### A table of bulk modulus and longitudinal speed of sound for crystals of two elements

Below are the bulk modulus and longitudinal speed of sound of 9 crystals of two elements. None of these numbers comes from experiment. They were all calculated in LAMMPS 22 Jul 2025 at the Tersoff level.

```
crystal	structure	bulk modulus (GPa)	longitudinal speed of sound (km/s)
SiC	R3m	224.3	12.053
ZnO	zinc blende	145.7	6.031
Si13Ge	Cm	96.1	8.036
Si9Ge	Cm	95.4	7.884
SiGe	Cm	86.2	6.397
SiGe	P-3m1	86.2	6.407
Si5Ge7	Cm	84.4	6.181
SiGe11	Cm	77.5	5.499
GaAs	wurtzite	73.5	4.863
```

Start with the extremes. SiC has the highest bulk modulus in the table, at 224.3 GPa. GaAs has the lowest, at 73.5 GPa. A rough rule holds in this set. A higher longitudinal speed of sound tends to come with a higher bulk modulus. Treat it as a tendency only. The trend does not hold for every pair. Compare SiGe (P-3m1) with ZnO. The longitudinal speed of sound of SiGe (P-3m1) is 6.407 km/s, that of ZnO is 6.031 km/s. But the bulk modulus of SiGe (P-3m1) is lower, at 86.2 GPa against 145.7 GPa. The mean bulk modulus is 87.6 GPa for the 6 crystals that contain germanium. It is 147.8 GPa for the others in the table.